### Table of volume per atom and density for crystals of three elements

The following data cover 13 crystals of three elements. Their volume per atom and density were calculated with PBE, using VASP. The mean atomic mass requires no calculation, being determined by the formula.

<table>
<tr><th>crystal</th><th>mean atomic mass (u)</th><th>volume per atom (Å³)</th><th>density (g/cm³)</th></tr>
<tr><td>Cd2Cu2O (P-3m1)</td><td>74</td><td>15.32</td><td>7.98</td></tr>
<tr><td>Al3Si2F (R3m)</td><td>26</td><td>20.59</td><td>2.10</td></tr>
<tr><td>SnPb3S4 (Pm-3m)</td><td>109</td><td>26.64</td><td>6.77</td></tr>
<tr><td>BaCd3Se4 (P-6m2)</td><td>99</td><td>28.51</td><td>5.75</td></tr>
<tr><td>Al5TlCl2 (P4mm)</td><td>51</td><td>30.36</td><td>2.80</td></tr>
<tr><td>ZrHf2Ge3 (Cmcm)</td><td>111</td><td>18.60</td><td>9.91</td></tr>
<tr><td>Zn2Si2N (Cmmm)</td><td>40</td><td>13.95</td><td>4.78</td></tr>
<tr><td>SmHf2H (R-3m)</td><td>127</td><td>20.77</td><td>10.16</td></tr>
<tr><td>ScAl3As4 (Pmn2_1)</td><td>53</td><td>24.87</td><td>3.55</td></tr>
<tr><td>Ti3Pb2O2 (P6/mmm)</td><td>84</td><td>21.10</td><td>6.63</td></tr>
<tr><td>CsTl2H3 (P6/mmm)</td><td>91</td><td>23.40</td><td>6.44</td></tr>
<tr><td>Li2ZrN3 (P4/mmm)</td><td>25</td><td>11.74</td><td>3.47</td></tr>
<tr><td>BeCd2Te3 (Cc)</td><td>103</td><td>30.96</td><td>5.51</td></tr>
</table>

At 10.16 g/cm³, the density of SmHf2H is the highest in the table. The density of Al3Si2F, at 2.10 g/cm³, is the lowest. The densities and mean atomic masses broadly rise together: crystals with a higher density mostly show a higher mean atomic mass.

One departure from the tendency involves Cd2Cu2O and BeCd2Te3. Although Cd2Cu2O has the higher density of the two, at 7.98 g/cm³ against 5.51 g/cm³, its mean atomic mass of 74 u is lower than the 103 u of BeCd2Te3. The atoms of BeCd2Te3 are heavier than those of Cd2Cu2O, yet BeCd2Te3 is less dense. The explanation is the volume per atom, 30.96 Å³ for BeCd2Te3 against 15.32 Å³ for Cd2Cu2O, since density is the mean atomic mass divided by that volume. Another exception is found for Ti3Pb2O2 and BaCd3Se4. Of the two, Ti3Pb2O2 has the higher density, at 6.63 g/cm³ against 5.75 g/cm³, but its mean atomic mass (84 u) is lower than that of BaCd3Se4 (99 u). With a volume per atom of 28.51 Å³ against 21.10 Å³ for Ti3Pb2O2, BaCd3Se4 ends up the less dense of the pair despite its heavier atoms. Because density is mean atomic mass divided by volume per atom, the extra room accounts for this entirely. Of the crystals listed, 3 contain aluminium. Their mean density is 2.82 g/cm³, compared with 6.74 g/cm³ for the others.